For this report I calculated the effective hole mass, volume per atom, formation energy and effective electron mass of 9 crystals of space group P2, using PBE in CP2K 2026.2, and the results are gathered in the table below.

| crystal | hole mass (mₑ) | volume per atom (Å³) | formation energy (eV/atom) | electron mass (mₑ) |
|---|---|---|---|---|
| CdHgTeS | 0.54 | 28.561 | -0.26 | 0.18 |
| HfSiGePbO8 | 1.12 | 11.022 | -1.97 | 0.28 |
| ZrSiGePbO8 | 1.23 | 11.181 | -1.90 | 0.32 |
| SiGeSnS6 | 1.23 | 31.297 | -0.19 | 0.21 |
| TaAl2PO8 | 1.74 | 9.246 | -2.54 | 1.02 |
| Zr3HfO8 | 2.31 | 12.608 | -3.45 | 1.58 |
| LuScTa2O8 | 2.32 | 12.222 | -3.26 | 1.87 |
| ZrSnTeS3 | 2.42 | 34.031 | -0.67 | 0.55 |
| LuYTa2O8 | 2.46 | 12.345 | -3.30 | 1.98 |

There is a general tendency for the effective electron mass to be larger where the effective hole mass is larger. ZrSnTeS3 goes against this. Its effective hole mass is larger than that of Zr3HfO8 (2.42 mₑ against 2.31 mₑ), yet its effective electron mass is smaller (0.55 mₑ against 1.58 mₑ). Looking at the effective hole mass, the two ends of the range are LuYTa2O8 at 2.46 mₑ and CdHgTeS at 0.54 mₑ.